The table lists the minimum direct gap and mean nearest-neighbour distance of 9 crystals of space group P6_3mc that contain oxygen, calculated with PBE in GPAW.

```
crystal  minimum direct gap (eV)  mean nearest-neighbour distance (Å)
AlGaCO                     0.664                               1.9476
ZnO                        0.667                               1.9998
ZrSiO4                     4.916                               1.6944
HfSiO4                     4.763                               1.6928
ScAlCO                     2.348                               1.9669
TiSiO4                     4.021                               1.6693
MgZn2O3                    1.340                               1.9969
SiGeO4                     4.075                               1.6450
SiGe6O8                    2.783                               1.8453
```

Crystals with a larger minimum direct gap mostly have a smaller mean nearest-neighbour distance. Against this tendency, ZrSiO4 has a larger minimum direct gap than TiSiO4 (4.916 eV against 4.021 eV) and yet a larger mean nearest-neighbour distance (1.6944 Å against 1.6693 Å). The 5 crystals that contain silicon have a mean minimum direct gap of 4.112 eV, the others one of 1.255 eV.